### Computed mean nearest-neighbour distance, minimum direct gap and ionisation energy of films that contain tin

This memo covers 11 films that contain tin. For each one the table gives mean nearest-neighbour distance, minimum direct gap and ionisation energy, as calculated with r2SCAN in the unnamed plane-wave code.

\begin{tabular}{lrrrrr}
\hline
crystal & crystal structure & film & mean nearest-neighbour distance (Å) & minimum direct gap (eV) & ionisation energy (eV) \\
\hline
Sr2TiSnO6(100) & I4/m & 11.3 Å & 2.0467 & 3.254 & 6.5 \\
Sr2SnO4(110) & Cmce & 7.8 Å & 2.1111 & 3.060 & 5.1 \\
Mg2SnO4(100) & Pbam & 7.8 Å & 1.9814 & 2.430 & 6.8 \\
SnO2(100) & rutile & 9.7 Å & 2.0277 & 2.251 & 8.4 \\
BeAg2SnS4(100) & I-4 & 14.1 Å & 2.2307 & 1.735 & 5.6 \\
Sn2SeS(11-20) & R-3m & 4.2 Å & 2.6597 & 1.667 & 5.1 \\
SnPb3O6(11-20) & R-3 & 5.9 Å & 2.0801 & 1.574 & 5.3 \\
Cd2SiSnP4(100) & I-4 & 8.6 Å & 2.3610 & 1.188 & 5.2 \\
BeSnAs2(110) & I-42d & 11.9 Å & 2.3365 & 1.004 & 5.1 \\
SnPb4Te2S3(010) & I4mm & 12.5 Å & 2.8216 & 0.648 & 3.9 \\
Sn3N4(0001) & P6\_3/m & 6.9 Å & 1.9932 & 0.623 & 6.1 \\
\hline
\end{tabular}

In most cases a larger mean nearest-neighbour distance goes along with a lower ionisation energy. Compare Cd2SiSnP4(100) with Sr2SnO4(110): Cd2SiSnP4(100) has the larger mean nearest-neighbour distance, 2.3610 Å against 2.1111 Å, and still its ionisation energy is higher, 5.2 eV against 5.1 eV. The mean nearest-neighbour distance is largest for SnPb4Te2S3(010), at 2.8216 Å, and smallest for Mg2SnO4(100), at 1.9814 Å. For Sr2TiSnO6(100) and SnO2(100) the mean nearest-neighbour distance is almost equal (2.0467 Å vs. 2.0277 Å), whereas the ionisation energy is clearly different (6.5 eV vs. 8.4 eV).